## Surface energy and mean nearest-neighbour distance for a set of films with (11-20) faces

Listed below are the surface energy and mean nearest-neighbour distance of 15 films with (11-20) faces. All values were obtained from MACE-MPA-0 calculations in MACE.

```
crystal,crystal structure,film,surface energy (J/m²),mean nearest-neighbour distance (Å)
TiNbC2(11-20),R-3m,6.2 Å,3.0,2.0734
HfVN2(11-20),P-6m2,7.3 Å,1.9,2.0312
Co2Pd(11-20),CdI2 type,5.3 Å,1.8,2.4204
Ga3AlN4(11-20),P3m1,4.8 Å,1.7,1.8692
Zr2NiPtSn2(11-20),R3m,6.7 Å,1.5,2.6374
Co3Ge2(11-20),P-6m2,3.9 Å,1.2,2.4016
PbSbAsO6(11-20),P312,7.7 Å,0.7,1.9172
Ga2AsP(11-20),R3m,6.0 Å,0.6,2.3691
Ag2F(11-20),CdI2 type,7.6 Å,0.6,2.4598
GaAs(11-20),wurtzite,10.2 Å,0.5,2.4659
Ga2SbAs(11-20),P3m1,8.4 Å,0.4,2.5157
MgZnSe2(11-20),R3m,8.2 Å,0.4,2.4702
Cd4HgS5(11-20),R3m,8.3 Å,0.3,2.5223
Cd2SeS(11-20),R3m,8.6 Å,0.3,2.5586
ZnTe(11-20),wurtzite,10.9 Å,0.2,2.6420
```

A higher surface energy is mostly accompanied by a smaller mean nearest-neighbour distance in this table. Zr2NiPtSn2(11-20) and GaAs(11-20) do not follow this trend. Zr2NiPtSn2(11-20) has the higher surface energy (1.5 J/m² against 0.5 J/m²), but its mean nearest-neighbour distance is larger (2.6374 Å against 2.4659 Å). The surface energy ranges from 0.2 J/m² for ZnTe(11-20) to 3.0 J/m² for TiNbC2(11-20).